### Crystals with the rock-salt structure: band gap, mean nearest-neighbour distance and density

This table gives the band gap, mean nearest-neighbour distance and density of 9 crystals with the rock-salt structure as calculated with rev-vdW-DF2 in VASP. The mean atomic mass is given for reference and is obtained from the formula alone.

```
crystal,band gap (eV),mean nearest-neighbour distance (Å),density (g/cm³),mean atomic mass (u)
HgBr,0.000,3.076,8.00,140.2
LaS,0.000,2.925,5.67,85.5
NaCl,5.076,2.802,2.20,29.2
BaO,1.971,2.764,6.03,76.7
GeS,0.000,2.705,4.39,52.3
AlAs,0.000,2.648,4.55,51.0
SrO,3.243,2.582,5.00,51.8
CaO,3.623,2.395,3.39,28.0
MgO,4.757,2.111,3.56,20.2
```

Moving one element down its group gives the series MgO 4.757 eV, CaO 3.623 eV, SrO 3.243 eV, BaO 1.971 eV, and the band gap falls throughout. As a rule, where the mean atomic mass is higher, the band gap is smaller. BaO and AlAs go against this tendency: BaO has the higher mean atomic mass (76.7 u against 51.0 u), yet its band gap is larger, 1.971 eV against 0.000 eV.